## Computed effective hole mass, band gap and volume per atom of selected crystals of space group Cmmm that contain oxygen

Table contents: effective hole mass, band gap and volume per atom of 8 crystals of space group Cmmm that contain oxygen, from r2SCAN calculations performed with VASP. The mean atomic masses listed are formula-based values, not calculation results. Such calculations give no indication of whether every crystal here can be made. Some are hypothetical.

```
crystal	hole mass (mₑ)	mean atomic mass (u)	band gap (eV)	volume per atom (Å³)
Bi4TeSeO4	0.4	110.65	0.46	19.567
VAlO4	1.7	23.65	0.46	9.248
NbInO4	1.9	45.29	2.50	12.388
HfGe3O8	1.6	43.70	2.64	10.122
HfSiGe2O8	1.7	39.99	3.00	9.724
YTaO4	2.3	55.64	3.18	13.285
CaZr2PbO6	0.5	52.57	3.40	13.743
La2YTaO7	2.0	59.97	3.74	14.721
```

Bi4TeSeO4 has the largest volume per atom in the table (19.567 Å³), and VAlO4 has the smallest volume per atom (9.248 Å³). A larger volume per atom is mostly accompanied by a higher mean atomic mass. Compared with YTaO4, CaZr2PbO6 has a larger volume per atom (13.743 Å³ against 13.285 Å³), while its mean atomic mass is lower (52.57 u against 55.64 u).